Calculated values of volume per atom, density and formation energy for crystals of space group R3

For 10 crystals of space group R3, the volume per atom, density and formation energy were calculated with PBEsol, using GPAW 26.7.0, and are given in the following table. The mean atomic mass is determined by the formula alone and requires no calculation.

```
crystal,volume per atom (Å³),density (g/cm³),formation energy (eV/atom),mean atomic mass (u)
Co3WSi3Ge,12.2,8.83,-0.36,64.7
Ru2BiAsO6,11.5,8.38,-0.90,58.2
HfZn2GeO6,10.5,7.53,-2.12,47.8
NaLiBi2O6,12.6,7.17,-1.21,54.4
AlFeBi2Se6,24.3,6.66,-0.31,97.5
TiAl2BiO6,10.4,6.52,-2.45,40.7
AlGa3O6,9.6,5.72,-2.21,33.2
ScGa3O6,10.4,5.61,-2.33,35.0
In8AsP7,23.2,5.41,-0.11,75.6
NaLiNb2O6,11.4,4.56,-2.60,31.2
```

A higher formation energy goes, as a rule, with a higher mean atomic mass. Of AlGa3O6 and TiAl2BiO6, it is AlGa3O6 that has the higher formation energy (-2.21 eV/atom, against -2.45 eV/atom for TiAl2BiO6). Its mean atomic mass, however, is lower: 33.2 u against 40.7 u. The formation energy ranges from -2.60 eV/atom for NaLiNb2O6 to -0.11 eV/atom for In8AsP7.